Films with (11-20) faces and their calculated surface energy, mean nearest-neighbour distance and work function

The table below lists the surface energy, mean nearest-neighbour distance and work function of 7 films with (11-20) faces. All values were calculated with PBE in VASP 6.6.1.

| crystal | crystal structure | film | surface energy (J/m²) | mean nearest-neighbour distance (Å) | work function (eV) |
|---|---|---|---|---|---|
| TlBi2(11-20) | P6/mmm | 8.6 Å | 0.24 | 3.2963 | 3.92 |
| Bi(11-20) | R-3m | 13.7 Å | 0.38 | 3.0576 | 4.04 |
| Al2CuAg(11-20) | R3m | 4.3 Å | 1.02 | 2.5379 | 4.21 |
| FePd(11-20) | WC type | 5.4 Å | 1.55 | 2.5029 | 4.35 |
| AgBiS2(11-20) | R-3m | 6.1 Å | 0.55 | 2.6871 | 4.52 |
| Si6SnPb(11-20) | R3m | 4.1 Å | 0.64 | 2.4625 | 4.72 |
| Ni2SeS(11-20) | P-6m2 | 3.6 Å | 0.09 | 2.2533 | 4.85 |

In the surface energy column, the top value is found for FePd(11-20) and the bottom value for Ni2SeS(11-20), 1.55 J/m² and 0.09 J/m² respectively. Between the surface energy and the mean nearest-neighbour distance, no consistent trend can be seen here. If only the 3 crystals that contain bismuth are taken, the mean surface energy is 0.39 J/m². For the crystals that remain it is 0.83 J/m².